Listed here are 17 point defects in crystals that contain zinc with their maximum shift of a host atom and defect formation energy, calculated at the PBE level using VASP.

\begin{tabular}{lrrrr}
\hline
crystal & crystal structure & defect & max. shift of a host atom (Å) & defect formation energy (eV) \\
\hline
Mg2Zn3CdO6 & P3m1 & Mg interstitial, cell of 37 atoms & 2.389 & -0.733 \\
Mg3ZnS4 & Pm-3m & Zn interstitial, cell of 33 atoms & 1.088 & 2.044 \\
Zn5Se2S3 & Cm & Se vacancy (site 2 of 2), cell of 29 atoms & 0.681 & 3.236 \\
Zn6SeS5 & P3m1 & S vacancy (site 5 of 5), cell of 35 atoms & 0.534 & 3.561 \\
Mg7ZnO8 & C2/m & O vacancy (site 4 of 4), cell of 31 atoms & 0.524 & 5.818 \\
ZnCdO2 & P3m1 & O vacancy (next to 1 Cd and 3 Zn), cell of 35 atoms & 0.445 & 3.090 \\
Mg3Zn4CdO8 & Pm & O vacancy (site 4 of 6), cell of 31 atoms & 0.444 & 3.535 \\
Zn4S3O & P-43m & Zn vacancy, cell of 31 atoms & 0.352 & 3.744 \\
La2TiZnO6 & R-3 & Zn-on-La antisite, cell of 30 atoms & 0.322 & 7.666 \\
Mg3ZnO4 & P4/mmm & O vacancy (site 3 of 3), +1.6\% biaxial strain in the (001) plane, cell of 31 atoms & 0.275 & 5.264 \\
ZnGaTlO4 & R3m & Ga-on-Tl antisite, cell of 28 atoms & 0.213 & -2.511 \\
InGaZnO4 & R3m & Zn-on-Ga antisite, cell of 28 atoms & 0.104 & 2.497 \\
Li2Zn & R3m & Li vacancy (site 1 of 2), cell of 26 atoms & 0.096 & 0.560 \\
Mg2ZnCu3 & R-3m & Zn vacancy, cell of 23 atoms & 0.066 & 1.216 \\
MgZnCdO3 & P3m1 & O vacancy (next to 1 Mg and 3 Zn), cell of 23 atoms & 0.050 & 4.351 \\
MgZn2O3 & Cm & Mg-on-Zn antisite (site 3 of 4), cell of 36 atoms & 0.036 & -2.457 \\
MgZnO2 & R3m & Zn-on-Mg antisite, +3\% biaxial strain in the (0001) plane, cell of 28 atoms & 0.022 & 2.411 \\
\hline
\end{tabular}

At 2.389 Å, the maximum shift of a host atom of the Mg interstitial in Mg2Zn3CdO6 is the largest in the set. The smallest maximum shift of a host atom belongs to the Zn-on-Mg antisite in MgZnO2, with 0.022 Å. Sorting the crystals by defect formation energy does not bring their maximum shifts of a host atom into any recognizable pattern. I treat the defects as neutral and give their energies for exchange of atoms with the pure elements.